Here we collect the maximum atomic spin moment and density of states near the Fermi level of 8 point defects in crystals that contain iron. Every value was calculated with LDA (VWN), using FLEUR MaX-R8.1. The crystal structures had been relaxed beforehand with PBEsol.

```
crystal,crystal structure,defect,max. spin moment of an atom (μB),DOS within 0.4 eV of the Fermi level (states/eV per atom)
Fe2Ni3Pt3,P4mm,16.7% Au,3.0,1.049
FeNiPt,P3m1,25% Ga,2.6,1.027
FeNi6Pt,Fm-3m,"Cu-doped, cell of 32 atoms",2.9,1.219
Fe,bcc,12.5% Ta,2.3,0.820
Fe3Co,R-3m,20% Ni,2.4,0.999
FePd3,Cu3Au type,25% Ni,3.2,1.187
Fe5Ni3,C222,"20% Zn, +2% biaxial strain in the (001) plane",2.5,1.060
Fe3Ni8Pt,Pmmm,12.5% Co,2.8,0.915
```

The maximum atomic spin moment and the density of states near the Fermi level mostly go up together in this table: a larger maximum atomic spin moment usually comes with a higher density of states near the Fermi level. Fe3Ni8Pt with 12.5% Co goes against this: its maximum atomic spin moment is larger than that of Fe5Ni3 with 20% Zn (2.8 μB against 2.5 μB), yet its density of states near the Fermi level is lower (0.915 states/eV per atom against 1.060 states/eV per atom).